**Computed Young's modulus and maximum zone-centre phonon frequency without LO shift for crystals of space group Cmme**

Below are 6 crystals of space group Cmme with their Young's modulus and maximum zone-centre phonon frequency without LO shift, calculated with PBEsol using VASP.

```json
[
  {"crystal": "WMoSi4", "Young's modulus (GPa)": 455.05, "max. phonon at Γ, no LO shift (cm⁻¹)": 442.9},
  {"crystal": "NbMo", "Young's modulus (GPa)": 234.83, "max. phonon at Γ, no LO shift (cm⁻¹)": 252.7},
  {"crystal": "Al2CoCu", "Young's modulus (GPa)": 233.18, "max. phonon at Γ, no LO shift (cm⁻¹)": 523.6},
  {"crystal": "LiAuO", "Young's modulus (GPa)": 30.07, "max. phonon at Γ, no LO shift (cm⁻¹)": 721.7},
  {"crystal": "NaAuO", "Young's modulus (GPa)": 18.50, "max. phonon at Γ, no LO shift (cm⁻¹)": 638.6},
  {"crystal": "CuAuO", "Young's modulus (GPa)": 10.93, "max. phonon at Γ, no LO shift (cm⁻¹)": 672.7}
]
```

On the whole, the maximum zone-centre phonon frequency without LO shift drops as the Young's modulus rises, though not in every case. The tendency does not hold for WMoSi4 and NbMo. With 455.05 GPa, WMoSi4 has a higher Young's modulus than NbMo (234.83 GPa), while its maximum zone-centre phonon frequency without LO shift, 442.9 cm⁻¹, is higher than that of NbMo (252.7 cm⁻¹). The mean maximum zone-centre phonon frequency without LO shift is 677.7 cm⁻¹ among the 3 crystals that contain oxygen and 406.4 cm⁻¹ among the others. LiAuO has the highest maximum zone-centre phonon frequency without LO shift in the table, at 721.7 cm⁻¹. NbMo has the lowest maximum zone-centre phonon frequency without LO shift, at 252.7 cm⁻¹. NbMo and Al2CoCu are almost level in Young's modulus, at 234.83 GPa and 233.18 GPa. In maximum zone-centre phonon frequency without LO shift they are well apart, at 252.7 cm⁻¹ and 523.6 cm⁻¹.